### Crystals of space group C2 and their shear modulus, density and volume per atom

The shear modulus, density and volume per atom of 16 crystals of space group C2 were calculated with PET-OMat-S+D3(BJ) in UPET, and the results are collected in the following table.

```
crystal         shear modulus (GPa)  density (g/cm³)  volume per atom (Å³)
LiIn5Te8                       13.5             5.57                34.106
Hg5Te3Se2                      13.2             7.81                32.807
In5Sb2As3                      22.2             5.58                31.033
Zn2BeHgTe4                     21.9             6.30                28.040
ZnIn4CdSe8                     16.7             5.45                27.607
AlGa3Ag4Te4Se4                 13.0             5.68                27.299
ZnGa4CdSe8                     23.1             5.24                24.656
SeS5                           10.4             2.82                23.452
TaNbBi2                        41.1            12.78                22.479
AlGa2In2P5                     39.2             4.12                22.212
ZnCdAs2S6                      17.6             3.98                21.697
Cu4SiCS6                       20.2             3.90                17.276
AlB5As3N3                      32.9             2.95                16.334
TiWBi2O8                       57.9             8.31                12.946
YScN2                         134.7             5.24                12.835
TiWO5                          77.2             6.49                11.400
```

The highest shear modulus in the table belongs to YScN2 (134.7 GPa), the lowest shear modulus to SeS5 (10.4 GPa). A higher shear modulus is, for most entries, accompanied by a smaller volume per atom. This does not apply to every pair. In5Sb2As3 has a higher shear modulus than SeS5 (22.2 GPa and 10.4 GPa) and nevertheless a larger volume per atom (31.033 Å³ and 23.452 Å³). Separating the 5 crystals that contain selenium from the others gives mean shear moduli of 15.3 GPa and 43.5 GPa, respectively.